## Table of computed band gaps for crystals that contain silicon

Below we give the band gaps for 11 crystals that contain silicon, as calculated with HSEsol in the unnamed code. The geometries stem from an earlier relaxation at the PBEsol level. We obtain the mean atomic mass from the chemical formula, not from the calculations.

| crystal | structure | band gap (eV) | mean atomic mass (u) |
|---|---|---|---|
| La2NiSiTe6 | P4/mmm | 0.000 | 113.02 |
| Si5Sn7 | C2 | 0.663 | 80.95 |
| La2NiSiS6 | P4/mmm | 0.000 | 55.70 |
| Si2Ge3 | R3m | 0.977 | 54.81 |
| Hf4SiGeSn2O16 | P-4m2 | 4.871 | 54.50 |
| ZrHf2SiO8 | Pmm2 | 3.225 | 50.36 |
| LuYSi2O7 | C2 | 6.463 | 39.28 |
| Si2SnO6 | C222 | 5.078 | 30.10 |
| Ti2Si3SnO12 | P1 | 5.435 | 27.26 |
| TiSiN2O | Cc | 3.769 | 23.99 |
| TiSi2O6 | C222 | 6.020 | 22.23 |

The band gap and the mean atomic mass run in opposite directions: where the band gap is larger, the mean atomic mass is usually lower. The trend does not hold for LuYSi2O7 and TiSiN2O. Although the band gap of LuYSi2O7 is larger (6.463 eV against 3.769 eV), its mean atomic mass is higher (39.28 u against 23.99 u). Averaged over the 7 crystals that contain oxygen, the band gap is 4.980 eV. The other crystals give a mean of 0.410 eV.